Comparison of crystals with the antifluorite structure by Fermi velocity, bulk modulus and shear modulus

For 13 crystals with the antifluorite structure, the table gives the Fermi velocity, bulk modulus and shear modulus. These are calculated values, obtained with r2SCAN in GPAW 26.7.0.

```
crystal  mean Fermi velocity (×10⁵ m/s)  bulk modulus (GPa)  shear modulus (GPa)
Rh2As                               7.9               202.4                 71.2
Al2Co                               5.8               126.9                 54.8
Rh2Sb                               7.1               170.5                 54.0
Al2Ir                               8.8               151.2                 44.6
Al2Ru                               7.9               134.7                 43.7
Al2Pt                              10.5               140.2                 43.6
Rh2Bi                               6.3               144.9                 36.2
Ga2Pt                              11.4               135.2                 23.7
Cu2Ge                              10.8               112.9                 23.0
Zn2Ge                              10.5                73.9                 21.4
Mg2Pd                              10.5                62.9                 20.8
Ga2Au                              11.6                87.5                 19.0
Cd2Ge                               9.7                57.0                 14.2
```

At 11.6 ×10⁵ m/s, Ga2Au tops the table in Fermi velocity, while Al2Co sits at the bottom with 5.8 ×10⁵ m/s. The Fermi velocity mostly runs against the shear modulus. Crystals whose shear modulus is higher generally show a lower Fermi velocity. Ga2Pt runs against this trend. Its shear modulus is higher than that of Cd2Ge (23.7 GPa against 14.2 GPa), yet its Fermi velocity is higher (11.4 ×10⁵ m/s against 9.7 ×10⁵ m/s). A mean Fermi velocity of 7.1 ×10⁵ m/s is found for the 3 crystals that contain rhodium, against 9.8 ×10⁵ m/s for the remaining ones. The Fermi velocity declines steadily through Rh2As 7.9 ×10⁵ m/s, Rh2Sb 7.1 ×10⁵ m/s, Rh2Bi 6.3 ×10⁵ m/s, where only one element changes, each time to the next one down the same group.